## Computed distance to the site's neighbours and substitution energy for arsenic-doped crystals that contain sulfur

Listed below are 14 arsenic-doped crystals that contain sulfur with their distance to the site's neighbours and substitution energy, each worked out in VASP 6.6.1 with PBE+D3(BJ).

```
crystal     crystal structure                                                                defect  mean distance to neighbours (Å)  substitution energy (eV)
Pd3P2S8                 P-3m1                                            As-doped, cell of 26 atoms                           2.2261                     1.119
TaMoSe3S                 P3m1                                            As-doped, cell of 24 atoms                           2.5681                     1.287
WMo2Se3S3                  Cm                                            As-doped, cell of 27 atoms                           2.5460                     1.301
GaInSeS                   R3m                                            As-doped, cell of 28 atoms                           2.4434                     1.408
TaMoSeS3                 P3m1                                            As-doped, cell of 24 atoms                           2.5650                     1.522
In4TeSe2S                P3m1                                            As-doped, cell of 32 atoms                           2.6114                     1.537
CrWSe2S2                 P3m1    As-doped, −2% biaxial strain in the (0001) plane, cell of 24 atoms                           2.4191                     1.565
WMo3Se5S3                P3m1                                            As-doped, cell of 36 atoms                           2.5342                     1.703
GaIn3Se2S2               P3m1                                            As-doped, cell of 32 atoms                           2.6157                     1.816
Sn4SeS7                    Pm                                            As-doped, cell of 24 atoms                           2.7413                     1.909
ZrHf2Se4S2               P3m1                                            As-doped, cell of 36 atoms                           2.6589                     2.005
TiSnS4                  P-3m1  As-doped, −1.2% biaxial strain in the (0001) plane, cell of 24 atoms                           2.5790                     2.085
ZrSnS4                  P-3m1                                            As-doped, cell of 36 atoms                           2.7281                     2.135
ZrTiSe2S2                  Pm                                            As-doped, cell of 24 atoms                           2.6131                     2.221
```

No crystal here goes above the substitution energy of As-doped ZrTiSe2S2, which is 2.221 eV, or below that of As-doped Pd3P2S8, which is 1.119 eV. On the whole, crystals with a higher substitution energy also have a larger distance to the site's neighbours, though not every pair follows this. As-doped CrWSe2S2 goes against this: its substitution energy is higher than that of As-doped TaMoSe3S (1.565 eV against 1.287 eV), yet its distance to the site's neighbours is smaller (2.4191 Å against 2.5681 Å). Comparing As-doped ZrTiSe2S2 with As-doped Sn4SeS7 gives a further exception. Although As-doped ZrTiSe2S2 has the higher substitution energy of the two (2.221 eV versus 1.909 eV), its distance to the site's neighbours is smaller: 2.6131 Å for As-doped ZrTiSe2S2 and 2.7413 Å for As-doped Sn4SeS7. Taking the 3 crystals that contain zirconium on their own, their substitution energy averages 2.120 eV. For the remaining crystals the mean is 1.568 eV. The defects are neutral, and their energies are given for atoms exchanged with the pure elements.